Table of maximum zone-centre phonon frequency without LO shift and Young's modulus, crystals of space group R-3m

Below, 13 crystals of space group R-3m with their maximum zone-centre phonon frequency without LO shift and Young's modulus, each value calculated at the PET-OMat-S level in UPET.

```
crystal     max. phonon at Γ, no LO shift (cm⁻¹)  Young's modulus (GPa)
Sc4Te3                                     218.0                  68.79
In2Ni3                                     246.1                 124.03
Al3Rh                                      362.6                 139.98
FePtSi4                                    369.3                 125.68
Mg3Zn2O5                                   638.5                 207.01
MnFeCo3Pd3                                 286.6                 185.53
Sb                                         148.8                  50.34
MnNi2Pt                                    283.5                 182.54
Ti2PN                                      503.1                 262.70
Lu2BiSb                                    125.7                  74.96
Zr2FeNi3                                   317.9                 152.34
Ta2Nb3                                     184.8                  58.83
CuPdO2                                     578.1                 109.04
```

Maximum zone-centre phonon frequency without LO shift ranges from 125.7 cm⁻¹ for Lu2BiSb to 638.5 cm⁻¹ for Mg3Zn2O5. Maximum zone-centre phonon frequency without LO shift tends to follow Young's modulus: the entries with a higher Young's modulus mostly show a higher maximum zone-centre phonon frequency without LO shift. MnFeCo3Pd3 and CuPdO2 do not fit the tendency. The Young's modulus of MnFeCo3Pd3 is higher (185.53 GPa against 109.04 GPa), while its maximum zone-centre phonon frequency without LO shift is lower (286.6 cm⁻¹ against 578.1 cm⁻¹).